The table lists the effective hole mass and mean nearest-neighbour distance of 8 crystals that contain scandium, calculated with vdW-DF-cx in SIESTA.

| crystal | structure | hole mass (mₑ) | mean nearest-neighbour distance (Å) |
|---|---|---|---|
| Sc4AlInN6 | Cm | 0.44 | 2.19 |
| Sc2H3Br3 | R32 | 0.52 | 2.23 |
| LuScSi2O7 | C2 | 2.70 | 1.74 |
| ScInH2F2 | R3m | 0.64 | 2.04 |
| LaYScAlO6 | R3 | 1.80 | 2.03 |
| Sc2Al3InN6 | Cm | 0.73 | 2.12 |
| ScN | P6_3/mmc | 0.33 | 2.14 |
| Sc4ZnCdO8 | F-43m | 0.95 | 2.08 |

The largest effective hole mass in the table was found for LuScSi2O7, at 2.70 mₑ, and the smallest for ScN, at 0.33 mₑ. In general, a larger mean nearest-neighbour distance went together with a smaller effective hole mass, although not in every case. One deviation concerned Sc2H3Br3 and ScN. Although Sc2H3Br3 had the larger mean nearest-neighbour distance, with 2.23 Å against 2.14 Å, its effective hole mass (0.52 mₑ) was larger than that of ScN (0.33 mₑ). For ScInH2F2 and LaYScAlO6, the mean nearest-neighbour distance was almost equal (2.04 Å against 2.03 Å), whereas the effective hole mass differed clearly (0.64 mₑ against 1.80 mₑ).